# Computed values of elastic constant C44 and Young's modulus for crystals of space group I4/mmm

This table presents the elastic constant C44 and Young's modulus of 9 crystals of space group I4/mmm. The values were computed with PET-OMat-S using UPET 0.3.1.

\begin{tabular}{lrr}
\hline
crystal & C44 (GPa) & Young's modulus (GPa) \\
\hline
MnNi4 & 133 & 221.01 \\
Nb4CrN5 & 73 & 310.62 \\
ThAl8Cu4 & 52 & 135.40 \\
Ti2TaW5 & 41 & 135.84 \\
Nb3V2N5 & 87 & 330.53 \\
Th2BiN2 & 26 & 92.14 \\
Ga2In3 & 9 & 19.68 \\
ThAl8Pd4 & 55 & 164.61 \\
NbW4C5 & 49 & 314.06 \\
\hline
\end{tabular}

The extremes of the Young's modulus in this set are Nb3V2N5, at 330.53 GPa, and Ga2In3, at 19.68 GPa, the former being the highest and the latter the lowest. A higher Young's modulus is usually accompanied by a higher elastic constant C44 in this table. Not every pair follows the trend. NbW4C5, whose Young's modulus is higher than that of MnNi4 (314.06 GPa versus 221.01 GPa), has an elastic constant C44 of 49 GPa, which is lower than the 133 GPa found for MnNi4. For the 3 crystals that contain niobium, the Young's modulus averages 318.40 GPa. The other crystals have a mean value of 128.11 GPa.